This table holds the band gaps for 8 crystals that contain oxygen. None of it is measured: the numbers were computed with PBE, using VASP 6.6.1. The crystal structures were relaxed beforehand with PBEsol, not with the method used for these values. The mean atomic mass column is taken from the formula, not from any of the runs.

| crystal | mean atomic mass (u) | band gap (eV) |
|---|---|---|
| BeO (P4_2/mnm) | 12.5 | 7.2 |
| NbBiO4 (Pnna) | 61.0 | 3.0 |
| Sr2LaNbO6 (Pmm2) | 50.3 | 2.6 |
| CsLaNb2O7 (P4/mmm) | 51.8 | 1.6 |
| Hf3NbO8 (Pmm2) | 63.0 | 0.0 |
| Ca2TiRuO6 (P4/mmm) | 32.5 | 0.0 |
| Y2CO (R-3m) | 51.5 | 0.0 |
| BaSrNb2O6 (Fm-3m) | 50.7 | 0.0 |

Knowing the band gap of a crystal here does not tell you much about its mean atomic mass. Calculations of this kind do not tell us whether all of these crystals can be made, and some of them exist only on paper.